We calculated the surface energy, ionisation energy, electron affinity and band gap of 7 films that contain germanium. The method was r2SCAN. The program was VASP. The results are collected in the table below.

| crystal | crystal structure | film | surface energy (J/m²) | ionisation energy (eV) | electron affinity (eV) | band gap (eV) |
|---|---|---|---|---|---|---|
| SiGeO4(010) | Pc | 14.2 Å | 1.67 | 8.3 | 4.764 | 3.5 |
| BaLi2GeS4(100) | I-42m | 6.7 Å | 0.47 | 6.4 | 3.248 | 3.1 |
| HgGeS(11-20) | P3m1 | 7.1 Å | 0.23 | 5.5 | 4.151 | 1.4 |
| SiGeSnN4(010) | P2_1/m | 4.7 Å | 2.20 | 6.0 | 5.658 | 0.3 |
| Ge2SnN4(010) | P2_1/m | 8.0 Å | 1.93 | 6.0 | 5.482 | 0.5 |
| CsGeBr2Cl(010) | Cm | 8.0 Å | 0.09 | 6.2 | 2.675 | 3.5 |
| Ge2TeSe(11-20) | R3m | 6.1 Å | 0.35 | 5.2 | 4.302 | 0.9 |

The electron affinity and the band gap tend to move in opposite directions. Where the electron affinity is larger, the band gap is usually smaller. A few crystals may not follow this. The trend has exceptions, and SiGeO4(010) and HgGeS(11-20) are one example. SiGeO4(010) has a larger electron affinity than HgGeS(11-20) (4.764 eV versus 4.151 eV). Still, the band gap of SiGeO4(010) is larger (3.5 eV versus 1.4 eV).